Point defects in crystals that contain nitrogen: distance to the site's neighbours and change in volume per atom

Listed here are 10 point defects in crystals that contain nitrogen with their distance to the site's neighbours and change in volume per atom, all calculated at the PET-OMAD-S level using UPET 0.3.1.

```
crystal     crystal structure                                           defect  mean distance to neighbours (Å)  change in volume (%)
AlGa5N6                  P3m1                                          5.56% O                            2.030                   0.4
YSc5N6                  P-3m1                       Al-doped, cell of 36 atoms                            2.186                  −1.2
NbN                   WC type                                           25% Mo                            2.191                  −1.9
Ta2W4CN5                   Cm                                            20% O                            2.231                   0.9
Sc3AlIn2N6               C2/m                                          16.7% C                            2.245                   2.1
MoN                  P6_3/mmc                        S-doped, cell of 32 atoms                            2.303                   2.9
HfMoN2                  P-6m2                                           25% Zr                            2.307                   0.4
WMoN2                   P-6m2  12.5% O, +1% biaxial strain in the (0001) plane                            2.327                   2.0
Al2PN                    P3m1                                           25% Se                            2.399                   1.7
ZrN                 NiAs type                                          12.5% P                            2.458                   6.7
```

- The largest distance to the site's neighbours belongs to ZrN with 12.5% P (2.458 Å), the smallest distance to the site's neighbours to AlGa5N6 with 5.56% O (2.030 Å).
- In most cases a crystal with a larger distance to the site's neighbours also has a larger change in volume per atom.
- Compare Al2PN with 25% Se and S-doped MoN: 2.399 Å against 2.303 Å for the distance to the site's neighbours, but 1.7 % against 2.9 % for the change in volume per atom, so the change in volume per atom of Al2PN with 25% Se is smaller despite its larger distance to the site's neighbours.